The calculations cover 9 crystals that contain iron. They were run with MACE-MPA-0 in MACE. The table collects the resulting volume per atom and maximum zone-centre phonon frequency without LO shift. The column for mean atomic mass comes from the chemical formula alone.

```
crystal     structure  volume per atom (Å³)  max. phonon at Γ, no LO shift (cm⁻¹)  mean atomic mass (u)
FeCoPt           Imm2                 13.16                                 196.9                   103
FeCu3           Fm-3m                 12.14                                 229.9                    62
Fe3NiP4            Cm                 11.04                                 301.1                    44
V4Fe7RhSi4      P-43m                 11.22                                 387.9                    51
FePtB            Ima2                 10.98                                 433.2                    87
Fe3ReN          Pm-3m                 10.60                                 443.0                    74
FeRuSb2O6        Pmm2                 13.90                                 679.7                    50
Fe3NiB4          Imm2                  7.80                                 708.1                    34
MnFe3Ni2B6       Amm2                  7.82                                 714.9                    34
```

Crystals with a higher maximum zone-centre phonon frequency without LO shift mostly have a lower mean atomic mass. This is a tendency, not a strict rule. An exception appears with Fe3ReN and Fe3NiP4. Of the two, Fe3ReN has the higher maximum zone-centre phonon frequency without LO shift: 443.0 cm⁻¹ versus 301.1 cm⁻¹. Its mean atomic mass, however, is higher: 74 u versus 44 u. Likewise, compare FePtB with FeCu3. The maximum zone-centre phonon frequency without LO shift of FePtB is 433.2 cm⁻¹, and that of FeCu3 is 229.9 cm⁻¹. The higher maximum zone-centre phonon frequency without LO shift belongs to FePtB. The mean atomic mass of FePtB is nevertheless higher, with 87 u against 62 u. Consider the 3 crystals that contain boron. Their maximum zone-centre phonon frequency without LO shift averages 618.7 cm⁻¹. For all other crystals, the average is 373.1 cm⁻¹. The highest maximum zone-centre phonon frequency without LO shift in the table is that of MnFe3Ni2B6. The lowest is that of FeCoPt.